This table lists the density and volume per atom of 9 crystals that contain boron, calculated with r2SCAN in VASP. The mean atomic mass is not a calculated result. It follows directly from the chemical formula.

```
crystal,structure,mean atomic mass (u),density (g/cm³),volume per atom (Å³)
Al5BSb6,P3m1,73.0,4.372,27.7
Ni5Pd3B4,Cm,54.7,8.640,10.5
ScAlBN3,P-3m1,20.8,3.344,10.3
InCu2BO4,I-4,39.6,6.138,10.7
TiAl2B6,R-3m,18.5,3.626,8.5
B13C2,R-3m,11.0,2.454,7.4
Cr5SiB2,I4/mcm,38.7,6.467,9.9
TaV3B4,Cm,47.1,8.127,9.6
ZnPd6BBi,P-6,102.6,11.319,15.1
```

- The density ranges from 2.454 g/cm³ for B13C2 to 11.319 g/cm³ for ZnPd6BBi.
- A higher mean atomic mass goes, for most of the crystals, with a higher density.
- One case that departs from this is Al5BSb6, whose mean atomic mass of 73.0 u exceeds the 38.7 u of Cr5SiB2, while its density of 4.372 g/cm³ is lower than the 6.467 g/cm³ of Cr5SiB2.
- The atoms of Al5BSb6 take up more room than those of Cr5SiB2 (27.7 Å³ against 9.9 Å³ per atom). This is the reason Al5BSb6 is the less dense of the two, even though its atoms are heavier.
- Separating the 3 crystals that contain aluminium from the others gives mean values of the density of 3.781 g/cm³ and 7.191 g/cm³, respectively.